The values of density and volume per atom shown here for 9 crystals of space group Amm2 come from PBE calculations carried out in VASP 6.6.1. Unlike the other columns, the mean atomic mass comes straight from the formula rather than from the calculations.

<table>
<tr><th>crystal</th><th>density (g/cm³)</th><th>mean atomic mass (u)</th><th>volume per atom (Å³)</th></tr>
<tr><td>ZrTi3S5O3</td><td>3.41</td><td>36.9</td><td>17.97</td></tr>
<tr><td>Na4Au2SbAs</td><td>5.72</td><td>85.3</td><td>24.79</td></tr>
<tr><td>Ta2W3MoN6</td><td>14.36</td><td>91.1</td><td>10.54</td></tr>
<tr><td>Mg3ZnIn2</td><td>4.55</td><td>61.3</td><td>22.39</td></tr>
<tr><td>TiPN3</td><td>3.09</td><td>24.2</td><td>12.98</td></tr>
<tr><td>ZnAl13Co2</td><td>3.60</td><td>33.4</td><td>15.40</td></tr>
<tr><td>Sc4ZrHfO10</td><td>4.61</td><td>38.1</td><td>13.73</td></tr>
<tr><td>BaCaCu2O4</td><td>5.00</td><td>46.1</td><td>15.29</td></tr>
<tr><td>PtWSi</td><td>15.01</td><td>135.7</td><td>15.01</td></tr>
</table>

Na4Au2SbAs has the largest volume per atom in the table, at 24.79 Å³, while Ta2W3MoN6 has the smallest volume per atom, at 10.54 Å³. We see no consistent pattern between the volume per atom and the density among these entries. Mean atomic mass divided by volume per atom gives the density. Using u and Å³, a factor of 1.6605 turns this into g/cm³. The volume per atom of BaCaCu2O4 and of PtWSi is nearly identical, at 15.29 Å³ and 15.01 Å³, yet the density is 5.00 g/cm³ for BaCaCu2O4 and 15.01 g/cm³ for PtWSi.